**Calculated volume per atom and band gap of crystals that contain aluminium**

Using PBEsol as implemented in Quantum ESPRESSO 7.5, we computed the volume per atom and band gap of 10 crystals that contain aluminium. The table below summarizes these values. The mean atomic mass in the table is not a calculated result, but follows directly from the chemical formula.

| crystal | mean atomic mass (u) | volume per atom (Å³) | band gap (eV) |
|---|---|---|---|
| Al2Co3Mo (P4/mmm) | 54.5 | 11.6 | 0.00 |
| AlPO4 (P2_1) | 20.3 | 15.8 | 5.54 |
| AlGaNi2 (Heusler) | 53.5 | 11.8 | 0.00 |
| Al3AuRu2 (P4/mmm) | 80.0 | 13.9 | 0.00 |
| AlCu2Ag (P2/m) | 65.5 | 13.5 | 0.00 |
| Al2Pd (P-62m) | 53.5 | 14.9 | 0.00 |
| AlHgAsSe (R3m) | 95.4 | 25.4 | 0.19 |
| Al2SbAs (Pmn2_1) | 62.7 | 25.8 | 0.78 |
| Al4Pt (I4/m) | 60.6 | 15.1 | 0.00 |
| Al3InP3N (Pmm2) | 37.8 | 18.3 | 0.90 |

Of all the entries, Al2SbAs reaches the largest volume per atom, 25.8 Å³, whereas Al2Co3Mo shows the smallest, 11.6 Å³. There is a broad tendency for the volume per atom to be larger in crystals whose band gap is larger. An exception is AlPO4: its band gap is larger than that of AlHgAsSe (5.54 eV against 0.19 eV), yet its volume per atom is smaller (15.8 Å³ against 25.4 Å³).